# Table of distance to the site's neighbours and change in volume per atom for point defects in crystals that contain zinc

This table contains calculated distance to the site's neighbours and change in volume per atom for 11 point defects in crystals that contain zinc. Method: PET-MAD-S 1.6. Code: UPET.

| crystal | crystal structure | defect | mean distance to neighbours (Å) | change in volume (%) |
|---|---|---|---|---|
| MgZn3O4 | P3m1 | 6.25% N | 1.93 | 0.2 |
| Mg2ZnO3 | P-3m1 | 25% Al | 2.00 | 4.7 |
| Zn2Cd4Te3Se3 | Cm | 25% Al | 2.55 | -2.1 |
| Cu2ZnSnSe4 | I-4 | Pt-doped, cell of 40 atoms | 2.48 | 0.6 |
| Zn7Ag3 | P3m1 | 4.76% Sn | 2.90 | 2.7 |
| ZnO | wurtzite | 12.5% Ga | 1.89 | 0.5 |
| Zn4CdSe5 | R3m | 20% As | 2.46 | -0.5 |
| Zn4CdS5 | I-4m2 | 12.5% Li | 2.38 | 0.3 |
| BaZn2 | Imma | Ca-doped, cell of 24 atoms | 3.66 | -9.7 |
| Zn5Te3Se2 | R3m | Al-doped, cell of 30 atoms | 2.62 | 0.5 |
| Zn2Cd2SeS3 | Pm | 12.5% In | 2.52 | 0.4 |

Extremes of distance to the site's neighbours: maximum 3.66 Å (Ca-doped BaZn2), minimum 1.89 Å (ZnO with 12.5% Ga). The distance to the site's neighbours does not follow the change in volume per atom in any consistent way here. Crystals that contain oxygen (3 in the table) average 1.94 Å in distance to the site's neighbours, against 2.70 Å for the others.